For 11 crystals of space group Pmm2 we compute the volume per atom and transverse speed of sound with PBE in the unnamed code. The table gives the values.

| crystal | volume per atom (Å³) | transverse speed of sound (km/s) |
|---|---|---|
| NbVN2 | 9.8 | 5.56 |
| TaNb3N4 | 10.9 | 4.92 |
| SrCaSn2O6 | 13.8 | 3.41 |
| SrTi2PbO6 | 13.9 | 2.61 |
| SrSn2PbO6 | 14.1 | 3.09 |
| SrHf2SnO6 | 14.5 | 2.76 |
| SrHf2PbO6 | 14.5 | 2.65 |
| ScIn5N6 | 15.8 | 2.83 |
| AlGaAsN | 16.5 | 3.27 |
| Hf3TiS8 | 26.5 | 1.51 |
| Al3In3Sb2AsP3 | 26.7 | 2.64 |

The largest value of the volume per atom belongs to Al3In3Sb2AsP3 (26.7 Å³) and the smallest to NbVN2 (9.8 Å³). Crystals with a larger volume per atom mostly have a lower transverse speed of sound. AlGaAsN departs from this tendency. Its volume per atom is larger than that of SrTi2PbO6 (16.5 Å³ against 13.9 Å³), but its transverse speed of sound is higher (3.27 km/s against 2.61 km/s).